**Notes on maximum atomic spin moment and band gap on the k-point mesh of crystals that contain potassium**

I used VASP 6.6.1 with r2SCAN to calculate the maximum atomic spin moment and band gap on the k-point mesh of the 14 crystals that contain potassium in this table. The geometries come from an earlier relaxation with PBE+U. A gap below 0.1 eV counts as zero.

<table>
<tr><th>crystal</th><th>max. spin moment of an atom (μB)</th><th>gap on the k-point mesh (eV)</th></tr>
<tr><td>K2NiP2O7 (P2_12_12)</td><td>1.7</td><td>2.3</td></tr>
<tr><td>KGaCoF6 (Imma)</td><td>2.8</td><td>1.8</td></tr>
<tr><td>K2V2Al2O7 (Cm)</td><td>1.8</td><td>1.2</td></tr>
<tr><td>Rb2KNiF6 (P-1)</td><td>2.2</td><td>1.1</td></tr>
<tr><td>Rb5KCo2O5 (Cm)</td><td>2.5</td><td>0.9</td></tr>
<tr><td>K3CoGe2O7 (C2/c)</td><td>3.0</td><td>0.8</td></tr>
<tr><td>Rb3K3MnO4 (P6_3mc)</td><td>4.4</td><td>0.8</td></tr>
<tr><td>Rb2K2V2O5 (P2_1/c)</td><td>1.8</td><td>0.8</td></tr>
<tr><td>Rb3KCr2F12 (P-4m2)</td><td>1.9</td><td>0.7</td></tr>
<tr><td>KVS2O7 (P1)</td><td>1.9</td><td>0.6</td></tr>
<tr><td>KCo3F7 (C2/c)</td><td>2.8</td><td>0.6</td></tr>
<tr><td>KMnAgO2 (Ama2)</td><td>4.3</td><td>0.3</td></tr>
<tr><td>KNaMn2F7 (Imma)</td><td>4.5</td><td>0.2</td></tr>
<tr><td>KNi2O3 (C2/m)</td><td>1.2</td><td>0.0</td></tr>
</table>

KNaMn2F7 has the largest maximum atomic spin moment in the table, 4.5 μB, and KNi2O3 has the smallest maximum atomic spin moment, 1.2 μB. There is no clear tendency linking band gap on the k-point mesh and maximum atomic spin moment among these entries. I split the table: the 3 crystals that contain manganese average 4.4 μB in maximum atomic spin moment, the remaining ones 2.1 μB.